Using LDA in CP2K 2026.2, we calculated the formation energy and mean nearest-neighbour distance of 15 crystals of space group R3m, and the results are collected in the table below. The figure for mean atomic mass is no product of the calculations: the formula fixes it.

| crystal | formation energy (eV/atom) | mean atomic mass (u) | mean nearest-neighbour distance (Å) |
|---|---|---|---|
| TiSn3Te4S4 | -0.4515 | 87 | 2.59 |
| Zn5Se4S | -0.7296 | 67 | 2.38 |
| Si7Ge3C4 | 0.2034 | 33 | 2.05 |
| GaBiSb2Te6 | -0.1427 | 129 | 2.98 |
| AlBPN | -0.9674 | 21 | 1.75 |
| LaYGeI2 | -1.5035 | 111 | 3.02 |
| Al2Sb5As5P2 | 0.0834 | 79 | 2.56 |
| MgHgTe2 | -0.4737 | 120 | 2.79 |
| Al4GaAs5 | -0.4656 | 55 | 2.44 |
| GeBiSbSe4 | -0.0674 | 103 | 2.76 |
| Cd4HgSe2S3 | -0.5340 | 90 | 2.53 |
| Al2Ga3AsP4 | -0.4827 | 46 | 2.35 |
| CdZnS2 | -0.7708 | 60 | 2.35 |
| GaCuAsCl | -0.1806 | 61 | 2.49 |
| BiPTe2S | -0.0755 | 105 | 2.80 |

- The mean nearest-neighbour distance spans the range from 1.75 Å for AlBPN to 3.02 Å for LaYGeI2.
- Where the mean nearest-neighbour distance is larger, the mean atomic mass is usually higher as well.
- The trend is not without exceptions. The mean nearest-neighbour distance of TiSn3Te4S4 is larger than that of Cd4HgSe2S3, 2.59 Å compared with 2.53 Å, but the mean atomic mass of TiSn3Te4S4 is lower: 87 u against 90 u.